Summary of computed density and mean nearest-neighbour distance for crystals of space group P3m1

We calculated the density and mean nearest-neighbour distance of 15 crystals of space group P3m1 with r2SCAN as implemented in the unnamed code, and the values are collected in the table. The mean atomic mass column was determined from the composition alone and did not depend on the calculations. Calculations of this kind do not show whether all of these crystals can be made, and some of them exist only on paper.

```
crystal    mean atomic mass (u)  density (g/cm³)  mean nearest-neighbour distance (Å)
TaW3CN3                   98.31             15.8                                2.168
PdPtSnBi                 157.30             12.2                                2.768
ZrHfTaN3                  82.11             12.0                                2.232
HfNbMo2N4                 64.92             10.2                                2.169
TaNbVC3                   60.14              9.5                                2.168
NbCrMo                    80.28              8.9                                2.670
GePb2C                   124.76              8.3                                2.429
Ga2InAs3                  79.84              5.4                                2.479
BeCd2Se3                  78.46              5.3                                2.442
TiAlCu                    46.13              5.2                                2.666
SiGe4Sn                   72.89              5.0                                2.462
MgCd5S6                   64.89              4.3                                2.520
Al3Sb2N                   56.41              4.1                                2.269
AlGaIn2P4                 56.28              4.1                                2.430
Sc4InBP6                  40.94              3.0                                2.425
```

Although the mean nearest-neighbour distance of GePb2C (2.429 Å) was close to that of Sc4InBP6 (2.425 Å), the density differed markedly, at 8.3 g/cm³ against 3.0 g/cm³. A comparison of the mean nearest-neighbour distance with the density revealed no systematic connection for these crystals.